# Band gap, mean nearest-neighbour distance and formation energy in crystals that contain oxygen

The table lists the band gap, mean nearest-neighbour distance and formation energy of 13 crystals that contain oxygen, calculated with mBEEF in VASP.

```
crystal	band gap (eV)	mean nearest-neighbour distance (Å)	formation energy (eV/atom)
Li4GeO4 (Cmcm)	5.2	1.8352	-2.27
LiAgIr2O6 (R3)	0.0	1.9742	-0.78
LaYTi2O6 (P4/mmm)	0.0	2.0987	-3.33
Cd2Ag3BiO6 (C2/m)	0.0	2.1216	-0.84
HfSiO4 (I4_1/amd)	6.0	1.6993	-3.47
AgAuO2 (R-3m)	0.0	2.1064	0.02
ZrSnO4 (I4_1/a)	3.8	2.0145	-2.71
SiGeO4 (I-4)	5.5	1.6337	-2.49
SrTiO3 (I4/mcm)	2.3	2.1094	-3.44
TiSiO4 (F-43m)	4.6	1.6417	-3.20
LaGaO3 (cubic perovskite)	4.1	2.0968	-2.90
La3YO (Pm-3m)	0.0	2.8008	-1.24
KNbO3 (R3m)	3.3	2.0361	-2.80
```

Mean nearest-neighbour distance and band gap mostly change in opposite directions, with larger mean nearest-neighbour distances going along with smaller band gaps. Compare SrTiO3 and LiAgIr2O6. With 2.1094 Å, the mean nearest-neighbour distance of SrTiO3 is larger than the 1.9742 Å of LiAgIr2O6, yet its band gap, 2.3 eV, is larger than 0.0 eV. The mean nearest-neighbour distance ranges from 1.6337 Å for SiGeO4 to 2.8008 Å for La3YO.